Table of lattice parameter a and formation energy for crystals of space group Imm2 that contain arsenic

This table covers 9 crystals of space group Imm2 that contain arsenic. For each crystal it gives the lattice parameter a and formation energy. The values come from calculations with PBEsol+D3(BJ), run in SIESTA 5.4.2. The calculations do not settle whether all of these crystals can be made. Some of them are purely hypothetical.

| crystal | a (Å) | formation energy (eV/atom) |
|---|---|---|
| Ga3AsPN | 3.6879 | −0.2733 |
| Ga3As2P | 3.9417 | −0.3080 |
| Al3As2P | 3.9549 | −0.4227 |
| In3AsPN | 4.0052 | −0.0334 |
| Ga2InAs3 | 4.0852 | −0.2362 |
| GaIn4As5 | 4.2347 | −0.1715 |
| In3As2P | 4.2427 | −0.1511 |
| AlIn2SbAs2 | 4.2841 | −0.1289 |
| GaIn4SbAs4 | 4.3015 | −0.1376 |

Among these crystals, the lattice parameter a is largest for GaIn4SbAs4 (4.3015 Å). It is smallest for Ga3AsPN (3.6879 Å). In most cases, the crystal with the larger lattice parameter a also has the higher formation energy. Compare In3As2P with In3AsPN. The lattice parameter a is larger for In3As2P (4.2427 Å against 4.0052 Å). The formation energy is lower for In3As2P (−0.1511 eV/atom against −0.0334 eV/atom). This runs against the tendency. The tendency also fails for Al3As2P and Ga3AsPN. Here Al3As2P has a larger lattice parameter a (3.9549 Å versus 3.6879 Å). Its formation energy, however, is lower (−0.4227 eV/atom versus −0.2733 eV/atom). Take Al3As2P 3.9549 Å, Ga3As2P 3.9417 Å, In3As2P 4.2427 Å. These crystals differ in one element only, which moves down its group. The lattice parameter a does not change in one direction throughout. The 6 crystals that contain indium have a mean lattice parameter a of 4.1922 Å. The remaining crystals have a mean of 3.8615 Å.